### Computed mean nearest-neighbour distance, density of states near the Fermi level and work function across films with (001) faces that contain niobium

For 12 films with (001) faces that contain niobium, we calculated the mean nearest-neighbour distance, density of states near the Fermi level and work function with PBEsol as implemented in Quantum ESPRESSO.

| crystal | crystal structure | film | mean nearest-neighbour distance (Å) | DOS within 0.2 eV of the Fermi level (states/eV per atom) | work function (eV) |
|---|---|---|---|---|---|
| Ti3Nb2C5(001) | – | 11 Å, Nb at the surface | 2.080 | 0.2 | 3.59 |
| Ta3Nb2C5(001) | – | 11 Å, Nb at the surface | 2.173 | 0.3 | 3.70 |
| HfNb2CN2(001) | Immm | 14.1 Å | 2.160 | 0.4 | 3.36 |
| Nb3W3Si8As4(001) | – | 12 Å, As at the surface | 2.613 | 0.5 | 4.76 |
| Ti3Nb2N5(001) | Immm | 22.8 Å | 2.094 | 0.5 | 3.55 |
| Nb3Al4W3Si8(001) | – | 12 Å, Al at the surface | 2.616 | 0.5 | 3.30 |
| NbSi2(001) | I4/mmm | 4.1 Å | 2.486 | 0.8 | 4.38 |
| NbAl2(001) | – | 12 Å, Nb at the surface | 2.810 | 0.9 | 5.07 |
| TaNb2(001) | – | 10 Å, Ta at the surface | 2.756 | 0.9 | 3.80 |
| Nb3Cd2(001) | – | 8 Å, Cd at the surface | 2.861 | 0.9 | 4.21 |
| Nb(001) | bcc | 4.9 Å | 2.715 | 0.9 | 3.76 |
| TiNb2(001) | – | 10 Å, Ti at the surface | 2.764 | 1.3 | 3.41 |

Of all crystals listed, Nb3Cd2(001) has the largest mean nearest-neighbour distance (2.861 Å), while Ti3Nb2C5(001) has the smallest mean nearest-neighbour distance (2.080 Å). Crystals with a larger mean nearest-neighbour distance tend to have a higher density of states near the Fermi level as well. The tendency does not hold for Ta3Nb2C5(001) and Ti3Nb2N5(001). Although Ta3Nb2C5(001) has a larger mean nearest-neighbour distance, 2.173 Å compared with 2.094 Å, its density of states near the Fermi level of 0.3 states/eV per atom is lower than the 0.5 states/eV per atom of Ti3Nb2N5(001).